### Crystals of space group C2: band gap and density

This table gives band gap and density for 9 crystals of space group C2. Calculations done in VASP at the PBE level.

| crystal | band gap (eV) | density (g/cm³) |
|---|---|---|
| Hf2Nb4B2C3 | 0.000 | 9.053 |
| VCoNi3Mo | 0.000 | 8.918 |
| Mg10AlBi | 0.000 | 2.885 |
| AlGa3Bi2Sb2 | 0.000 | 5.872 |
| Hf2Nb4B5 | 0.000 | 8.551 |
| In2TeS2 | 0.000 | 5.298 |
| Na6TeSCl2 | 2.081 | 2.109 |
| Ti3GeO8 | 3.449 | 1.994 |
| NaYC2O6 | 4.664 | 3.085 |

- The density of Hf2Nb4B2C3 is the highest here, 9.053 g/cm³. That of Ti3GeO8 is the lowest, 1.994 g/cm³.
- As band gap goes up, density mostly goes down. A few rows do not fit.
- NaYC2O6 is an exception with respect to Na6TeSCl2. Its band gap is larger (4.664 eV against 2.081 eV), but its density is higher (3.085 g/cm³ against 2.109 g/cm³).